Calculated density, band gap and volume per atom for crystals of space group P-4m2 that contain sulfur

This table gives calculated values of the density, band gap and volume per atom for 6 crystals of space group P-4m2 that contain sulfur, obtained with rSCAN in GPAW.

```json
[
  {"crystal": "Be2SeS", "density (g/cm³)": 3.40, "band gap (eV)": 2.96, "volume per atom (Å³)": 15.777},
  {"crystal": "Zn2SeS", "density (g/cm³)": 4.79, "band gap (eV)": 2.17, "volume per atom (Å³)": 20.964},
  {"crystal": "Be2TeS", "density (g/cm³)": 4.03, "band gap (eV)": 2.02, "volume per atom (Å³)": 18.294},
  {"crystal": "CdHgS2", "density (g/cm³)": 6.08, "band gap (eV)": 0.65, "volume per atom (Å³)": 25.734},
  {"crystal": "TlCuS2", "density (g/cm³)": 6.21, "band gap (eV)": 0.00, "volume per atom (Å³)": 22.212},
  {"crystal": "Hg2SeS", "density (g/cm³)": 7.61, "band gap (eV)": 0.00, "volume per atom (Å³)": 27.942}
]
```

There is a general tendency for the density to be lower where the band gap is larger. Compare Zn2SeS (band gap 2.17 eV, density 4.79 g/cm³) with Be2TeS (band gap 2.02 eV, density 4.03 g/cm³). The band gap is larger for Zn2SeS, but the density is higher, contrary to the tendency.